Debye temperature, volume per atom, minimum optical phonon frequency and formation energy in a set of crystals of space group C2

We calculated the Debye temperature, volume per atom, minimum optical phonon frequency and formation energy of 7 crystals of space group C2 with MACE-MPA-0, using MACE. The results are summarized in the table.

```
crystal       elastic Debye temperature (K)  volume per atom (Å³)  min. optical phonon at Γ (cm⁻¹)  formation energy (eV/atom)
LuYTa2O8                              417.4                12.325                               99                     -3.4413
LaYNb2O8                              410.8                13.582                              111                     -3.2680
LiAl4Ag3O8                            390.5                13.019                               30                     -2.2191
ZnCu2SiSe2S2                          296.1                20.124                               70                     -0.4761
ZnAg2SiSe2S2                          216.6                23.209                               43                     -0.4225
ZnAu2SiSe2S2                          167.3                23.003                               13                     -0.3001
AuPd5C2                               226.3                13.839                               52                      0.3349
```

At 111 cm⁻¹, the minimum optical phonon frequency of LaYNb2O8 is the highest in the set. At the other end is ZnAu2SiSe2S2, with 13 cm⁻¹. In most cases, a crystal whose Debye temperature is higher also has a higher minimum optical phonon frequency. One exception is LiAl4Ag3O8. Its Debye temperature of 390.5 K is higher than the 226.3 K of AuPd5C2, but its minimum optical phonon frequency, 30 cm⁻¹, is lower than that of AuPd5C2, 52 cm⁻¹. On average, the minimum optical phonon frequency is 80 cm⁻¹ for the 3 crystals that contain oxygen, and 44 cm⁻¹ for the rest. Calculations of this kind do not show whether all of these crystals can be made, and some of them exist only on paper.